**Computed transverse speed of sound and elastic constant C11 across crystals that contain vanadium**

We ran PET-OMAD-S calculations in UPET 0.3.1 for 10 crystals that contain vanadium, and the table shows the resulting transverse speed of sound and elastic constant C11.

```
crystal    structure  transverse speed of sound (km/s)  C11 (GPa)
TaNbV2O10         P4                             3.141        205
HfV2SiC4        P3m1                             3.412        297
NbV5C3          P31m                             3.669        408
Zr2VCN2         P3m1                             4.608        425
TiVCN         P4/mmm                             5.380        471
Ti2VCN2         I4mm                             5.436        490
VMo3N4         P-6m2                             4.295        528
TaNbVN3         P3m1                             4.521        561
V3MoN4         P-6m2                             5.711        596
VB2           P6/mmm                             6.683        649
```

Crystals with a higher transverse speed of sound tend to have a higher elastic constant C11 as well, though not in every case. The trend does not hold for Zr2VCN2 and VMo3N4. Zr2VCN2 has a higher transverse speed of sound than VMo3N4 (4.608 km/s and 4.295 km/s). Its elastic constant C11 of 425 GPa is still lower than the 528 GPa of VMo3N4. Averaged over the 3 crystals that contain niobium, the transverse speed of sound is 3.777 km/s. For the remaining crystals it is 5.075 km/s. At the upper end of the transverse speed of sound range is VB2, with 6.683 km/s. At the lower end is TaNbV2O10, with 3.141 km/s.